## Calculated density and mean nearest-neighbour distance of crystals of space group R-3m

For 20 crystals of space group R-3m, density and mean nearest-neighbour distance were computed at the SevenNet-0 level using SevenNet and are summarized in the table. The mean atomic masses listed are formula-based values, not calculation results.

| crystal | density (g/cm³) | mean nearest-neighbour distance (Å) | mean atomic mass (u) |
|---|---|---|---|
| CuAuO2 | 8.661 | 1.92 | 73.13 |
| HfSiO4 | 7.915 | 1.95 | 45.10 |
| GaAlN2 | 5.795 | 2.06 | 31.18 |
| PtPbF6 | 7.514 | 2.07 | 64.53 |
| Zr2Hf3O10 | 8.769 | 2.20 | 58.53 |
| TaNbC2 | 10.903 | 2.24 | 74.47 |
| Zr4WC5 | 8.063 | 2.30 | 60.88 |
| Ni3Sn2S2 | 6.792 | 2.34 | 68.23 |
| BaZrN2 | 6.545 | 2.43 | 64.14 |
| ZnSn4O5 | 6.805 | 2.44 | 62.02 |
| Fe2Pt3 | 17.011 | 2.45 | 139.39 |
| Al4CoNi2Ru | 6.446 | 2.49 | 48.16 |
| Al3Cu2 | 4.855 | 2.56 | 41.61 |
| CuSbS2 | 5.427 | 2.63 | 62.36 |
| Gd2Zn17 | 7.658 | 2.64 | 75.05 |
| AlGa | 4.613 | 2.87 | 48.35 |
| Sr2TeO | 4.980 | 2.88 | 79.71 |
| K4ZnAs2 | 2.299 | 2.95 | 53.09 |
| CsLaCl4 | 3.308 | 2.98 | 68.94 |
| KNa4CuSb2 | 3.144 | 2.98 | 54.77 |

- BaZrN2 and Fe2Pt3 have nearly equal mean nearest-neighbour distance (2.43 Å and 2.45 Å) but clearly different density (6.545 g/cm³ and 17.011 g/cm³).
- In most cases the density is lower where the mean nearest-neighbour distance is larger.
- For Fe2Pt3 and GaAlN2 the trend does not hold: Fe2Pt3 has the larger mean nearest-neighbour distance (2.45 Å, 2.06 Å for GaAlN2), and its density of 17.011 g/cm³ is higher than the 5.795 g/cm³ of GaAlN2.